Here we consider 15 crystals of two elements and report their Young's modulus, longitudinal speed of sound and elastic constant C11, which were calculated at the PBEsol level with VASP 6.6.1.

```
crystal            Young's modulus (GPa)  longitudinal speed of sound (km/s)  C11 (GPa)
NaHg2 (P6/mmm)                        35                                2.26      64.47
MgSe (wurtzite)                       40                                4.53      69.17
B2S3 (P3_121)                         56                                5.22      69.64
CuO (wurtzite)                        57                                5.43     156.42
CdCu (P4/mmm)                         77                                3.93     124.38
Si3As4 (P-43m)                       102                                5.26     103.86
NiTe2 (Pa-3)                         107                                4.23     154.96
TaAl2 (P6/mmm)                       142                                5.16     186.40
NiAs (NiAs type)                     144                                5.32     214.63
In2O3 (R-3c)                         168                                5.90     281.46
Ti2O3 (R-3c)                         238                                8.68     353.42
Ir3Si2 (P-3m1)                       299                                5.30     443.36
TcO3 (ReO3 type)                     313                                9.15     574.28
Co3W (Cu3Au type)                    426                                6.29     467.37
MoN (P6_3mc)                         580                                8.56     584.33
```

Crystals with a higher Young's modulus tend to have a higher elastic constant C11 as well. An example of an exception is provided by Si3As4 and CuO. The Young's modulus is higher for Si3As4 (102 GPa) than for CuO (57 GPa), but the elastic constant C11 is lower for Si3As4, at 103.86 GPa against 156.42 GPa.